None of the numbers in this table were measured. They are the elastic constant C44 and lattice parameter a of 13 crystals of space group P3m1 that contain antimony, computed with PBEsol in GPAW 26.7.0.

| crystal | C44 (GPa) | a (Å) |
|---|---|---|
| B2SbAs | 85.2 | 3.519 |
| Al3SbP2 | 32.7 | 4.022 |
| Ga2SbAs | 27.5 | 4.163 |
| Al2SbAs | 25.8 | 4.172 |
| AlInSbP | 22.6 | 4.238 |
| AlInSbAs | 20.4 | 4.312 |
| GaAlSb2 | 23.3 | 4.323 |
| Al2GaSb3 | 26.4 | 4.342 |
| In3SbAsP | 22.1 | 4.347 |
| Al2GaInSb4 | 18.9 | 4.392 |
| CaCd2SbP | 23.2 | 4.433 |
| GaIn2Sb3 | 20.9 | 4.504 |
| AlIn2Sb3 | 20.9 | 4.516 |

Of all the crystals in the table, B2SbAs has the highest elastic constant C44, at 85.2 GPa, and Al2GaInSb4 has the lowest, at 18.9 GPa. The lattice parameter a and the elastic constant C44 are broadly linked in an inverse way, in that crystals with a larger lattice parameter a mostly show a lower elastic constant C44. The tendency does not hold everywhere. Compared with AlInSbAs, CaCd2SbP has a larger lattice parameter a (4.433 Å against 4.312 Å) but a higher elastic constant C44 (23.2 GPa against 20.4 GPa). In the series B2SbAs 85.2 GPa, Al2SbAs 25.8 GPa, Ga2SbAs 27.5 GPa, only one element changes, moving down a group of the periodic table, but the elastic constant C44 does not rise or fall consistently.